Calculated densities of states near the Fermi level of crystals of two elements

The densities of states near the Fermi level of 12 crystals of two elements were computed with VASP, using PBEsol, and are shown in the following table. The calculations used structures that had first been relaxed with LDA. The mean atomic mass in the table is not a result of the calculations. It follows directly from the formula.

```
crystal  structure  mean atomic mass (u)  DOS within 0.2 eV of the Fermi level (states/eV per atom)
WB        I4_1/amd                  97.3                                                       0.30
SiC      rock salt                  20.0                                                       0.12
NbMo5         Cmmm                  95.4                                                       0.52
Ag2Cl3        R-3c                  64.4                                                       0.98
TaSi2       P6_222                  79.0                                                       0.36
SiC      NiAs type                  20.0                                                       0.11
VMn      CsCl type                  52.9                                                       0.35
VSi2          Fddd                  35.7                                                       0.48
TiMo          Cmmm                  71.9                                                       1.09
TiSi          Pnma                  38.0                                                       0.29
Be3Cu         C2/m                  22.6                                                       0.16
ZrN      NiAs type                  52.6                                                       0.26
```

No crystal in the table exceeds the density of states near the Fermi level of TiMo, which is 1.09 states/eV per atom, and none falls below that of SiC (NiAs type), which is 0.11 states/eV per atom. In most cases, the crystals with a higher mean atomic mass are also those with a higher density of states near the Fermi level. One exception is WB. Its mean atomic mass is higher than that of Ag2Cl3 (97.3 u against 64.4 u), and still its density of states near the Fermi level, at 0.30 states/eV per atom, is lower than that of Ag2Cl3, at 0.98 states/eV per atom.